Calculations with r2SCAN in VASP yielded the elastic constant C44, transverse speed of sound and longitudinal speed of sound of 9 crystals of space group Pm-3m, which are listed below.

| crystal | C44 (GPa) | transverse speed of sound (km/s) | longitudinal speed of sound (km/s) |
|---|---|---|---|
| Hf3TaC4 | 205 | 4.02 | 6.522 |
| Hf4C3N | 201 | 4.01 | 6.467 |
| Hf3MoC4 | 189 | 4.07 | 6.717 |
| Sc3InN4 | 159 | 5.18 | 8.596 |
| Ca3GeO | 54 | 4.09 | 6.464 |
| As | 29 | 2.72 | 4.942 |
| Ba3SnO | 29 | 2.24 | 3.744 |
| Ba3PbO | 29 | 2.06 | 3.431 |
| Ba3GeO | 26 | 2.28 | 3.847 |

The data suggest that the longitudinal speed of sound is generally higher in crystals whose transverse speed of sound is higher. An exception is Ca3GeO: its transverse speed of sound (4.09 km/s) is higher than that of Hf3TaC4 (4.02 km/s), yet its longitudinal speed of sound (6.464 km/s) is lower than that of Hf3TaC4 (6.522 km/s). Replacing one element by the next member of its group lowers the longitudinal speed of sound each time: Ba3GeO 3.847 km/s, Ba3SnO 3.744 km/s, Ba3PbO 3.431 km/s. The highest longitudinal speed of sound in the table is that of Sc3InN4, at 8.596 km/s, whereas Ba3PbO, at 3.431 km/s, has the lowest.